In the table, 17 films that contain phosphorus are listed together with their surface energy and band gap, obtained from r2SCAN calculations performed in GPAW.

```
crystal           crystal structure    film  surface energy (J/m²)  band gap (eV)
Cd2PI(11-20)                   P3m1   4.3 Å                   0.22          2.537
Al3AsPN(11-20)                 P3m1   3.7 Å                   0.33          2.087
BaCd2P2(10-11)                P-3m1   6.9 Å                   0.41          1.435
Al4SbAs2P(11-20)               P3m1   4.1 Å                   0.59          2.153
Al2In2BP5(010)                   Cm   3.8 Å                   0.59          2.114
InP(11-20)                 wurtzite   8.3 Å                   0.64          1.850
AlInSbP(11-20)                  R3m   6.4 Å                   0.69          0.673
AlIn2As2P(010)                 Imm2   6.2 Å                   0.69          0.839
Li4PH(001)                   I4_1/a   9.0 Å                   0.71          1.847
MgGeP2(110)                   I-42d   8.2 Å                   0.82          1.254
Na3P(10-10)                P6_3/mmc  12.8 Å                   0.91          0.000
B3P2N(100)                     Imm2   9.0 Å                   1.13          1.374
BP(10-10)                  wurtzite   8.3 Å                   1.59          0.893
NiP2(001)                      C2/c  14.5 Å                   1.83          0.000
NbP(110)                     I4_1md   7.0 Å                   2.27          0.000
TaP(110)                     I4_1md   5.9 Å                   2.39          0.000
TaNbP2(010)                    Imm2   8.4 Å                   2.89          0.000
```

When the crystals are compared in pairs, the one with the higher surface energy usually has the smaller band gap. This does not hold for B3P2N(100) compared with AlInSbP(11-20). With a higher surface energy, 1.13 J/m² versus 0.69 J/m², B3P2N(100) nonetheless has a larger band gap, 1.374 eV versus 0.673 eV.

The lowest surface energy was calculated for Cd2PI(11-20), 0.22 J/m², whereas TaNbP2(010) reaches the highest surface energy in the set, 2.89 J/m². Averaged over the 5 crystals that contain aluminium, the surface energy is 0.58 J/m². For the remaining crystals the mean is 1.32 J/m².